The table below lists the mean nearest-neighbour distances of 11 crystals of space group P3m1, calculated at the PET-MAD-S 1.6 level with UPET 0.3.1. Mean atomic masses are taken from the formulae rather than from the calculations.

```
crystal      mean nearest-neighbour distance (Å)  mean atomic mass (u)
In3Ag7                                    2.9281                109.95
SiSnPbC                                   2.2831                 91.50
Sr4Al3InSn4                               2.9779                 85.09
SiGe4Sn3                                  2.5590                 84.34
MgCd2Se3                                  2.6139                 81.01
Zn5SnTeSe5                                2.4961                 80.67
TaMoN2                                    1.9601                 76.23
Hf2WMo3N6                                 2.2001                 76.06
HfSi3C4                                   1.9286                 38.85
Al5GaIn2N8                                1.9206                 34.15
Si5C3                                     1.8873                 22.06
```

Of the crystals listed, Sr4Al3InSn4 has the largest mean nearest-neighbour distance (2.9779 Å) and Si5C3 the smallest (1.8873 Å). Crystals whose mean atomic mass is higher mostly show a larger mean nearest-neighbour distance as well. SiSnPbC and MgCd2Se3 are an exception: the mean atomic mass of SiSnPbC is higher (91.50 u against 81.01 u), but its mean nearest-neighbour distance of 2.2831 Å is smaller than that of MgCd2Se3 (2.6139 Å).